# Table of crystals of three elements: formation energy, bulk modulus and Young's modulus

The table lists the formation energy, bulk modulus and Young's modulus of 10 crystals of three elements. All values were calculated with PBEsol in GPAW 26.7.0.

```json
[
  {"crystal": "LuIn2Ge (P4/mmm)", "formation energy (eV/atom)": -0.3977, "bulk modulus (GPa)": 72.82, "Young's modulus (GPa)": 81.70},
  {"crystal": "CuInS2 (P-4m2)", "formation energy (eV/atom)": -0.5231, "bulk modulus (GPa)": 76.90, "Young's modulus (GPa)": 70.43},
  {"crystal": "Tl2BrF (P4/mmm)", "formation energy (eV/atom)": -1.0745, "bulk modulus (GPa)": 23.79, "Young's modulus (GPa)": 20.16},
  {"crystal": "LiGa2Ni (Heusler)", "formation energy (eV/atom)": -0.4069, "bulk modulus (GPa)": 105.36, "Young's modulus (GPa)": 138.19},
  {"crystal": "Ta2Al3Rh (P6_3/mmc)", "formation energy (eV/atom)": -0.5462, "bulk modulus (GPa)": 187.12, "Young's modulus (GPa)": 273.41},
  {"crystal": "Mg3Te2Se (I-4m2)", "formation energy (eV/atom)": -0.9359, "bulk modulus (GPa)": 39.83, "Young's modulus (GPa)": 33.82},
  {"crystal": "InCu2Au (P-3m1)", "formation energy (eV/atom)": 0.1182, "bulk modulus (GPa)": 116.80, "Young's modulus (GPa)": 72.85},
  {"crystal": "Zn2BeS3 (Imm2)", "formation energy (eV/atom)": -0.9081, "bulk modulus (GPa)": 84.44, "Young's modulus (GPa)": 108.72},
  {"crystal": "Si3Ge2C3 (Fmm2)", "formation energy (eV/atom)": 0.2985, "bulk modulus (GPa)": 158.86, "Young's modulus (GPa)": 279.83},
  {"crystal": "Si3SnO8 (C2)", "formation energy (eV/atom)": -2.4108, "bulk modulus (GPa)": 12.42, "Young's modulus (GPa)": 42.90}
]
```

At the top of the range in formation energy stands Si3Ge2C3, with 0.2985 eV/atom. At the bottom stands Si3SnO8, with −2.4108 eV/atom. The bulk modulus and the formation energy tend to rise together. A higher bulk modulus is mostly found with a higher formation energy. Against this tendency, the formation energy of Ta2Al3Rh (−0.5462 eV/atom) is lower than that of LuIn2Ge (−0.3977 eV/atom), although Ta2Al3Rh has a higher bulk modulus (187.12 GPa against 72.82 GPa).